### Calculated effective electron mass and band gap of crystals that contain zinc

This table collects calculated effective electron mass and band gap for 11 crystals that contain zinc, obtained with PBEsol as implemented in GPAW 26.7.0. Geometries come from an earlier relaxation with PBE. The mean atomic mass is not a result of the calculations but follows directly from the formula.

| crystal | structure | electron mass (mₑ) | mean atomic mass (u) | band gap (eV) |
|---|---|---|---|---|
| ZnAl2O4 | spinel | 0.3 | 26.2 | 3.7 |
| ZnBe3O4 | Amm2 | 0.5 | 19.6 | 3.4 |
| RbKZn2F6 | Fm-3m | 0.4 | 36.9 | 3.4 |
| Zn2SiO4 | I4/mmm | 0.3 | 31.8 | 1.3 |
| MgZn2CdSe4 | P-42m | 0.1 | 72.9 | 1.1 |
| ZnIn2O4 | spinel | 0.2 | 51.3 | 1.1 |
| ZnPb2Se2S | Cm | 0.3 | 111.6 | 1.0 |
| MgZnCd2Te4 | Aem2 | 0.1 | 103.1 | 1.0 |
| MgZn2HgS4 | P3m1 | 0.1 | 60.5 | 0.9 |
| Zn3HgS4 | P3m1 | 0.1 | 65.6 | 0.7 |
| Zn3CdTe2Se2 | Cmm2 | 0.1 | 90.2 | 0.6 |

There is a tendency for the band gap to be larger where the effective electron mass is larger. For ZnPb2Se2S and MgZn2CdSe4, the tendency is reversed. Although ZnPb2Se2S has the larger effective electron mass (0.3 mₑ against 0.1 mₑ), its band gap of 1.0 eV is smaller than that of MgZn2CdSe4, 1.1 eV.